We calculated the maximum atomic spin moment and substitution energy of 7 chlorine-doped crystals with PBE+D3(BJ), using GPAW, and collect the values below.

```
crystal     crystal structure                      defect  max. spin moment of an atom (μB)  substitution energy (eV)
VMoSe2S2                P-6m2  Cl-doped, cell of 24 atoms                               0.0                    -0.459
VSe2                CdI2 type  Cl-doped, cell of 27 atoms                               0.1                    -0.982
Hf2TiSe3S3               P3m1  Cl-doped, cell of 36 atoms                               0.2                    -0.926
VMoS4                   P-6m2  Cl-doped, cell of 24 atoms                               0.3                     0.620
VPBr                   P6_3mc  Cl-doped, cell of 24 atoms                               0.3                    -0.391
VSeS                   P6_3mc  Cl-doped, cell of 24 atoms                               0.7                    -0.339
CrO3                     Ama2  Cl-doped, cell of 32 atoms                               0.9                     0.664
```

The table shows a tendency for the maximum atomic spin moment to rise along with the substitution energy. Cl-doped VMoSe2S2 and Cl-doped VSe2 go against this tendency. Cl-doped VMoSe2S2 has the higher substitution energy (-0.459 eV against -0.982 eV), yet its maximum atomic spin moment, 0.0 μB, is smaller than that of Cl-doped VSe2, 0.1 μB.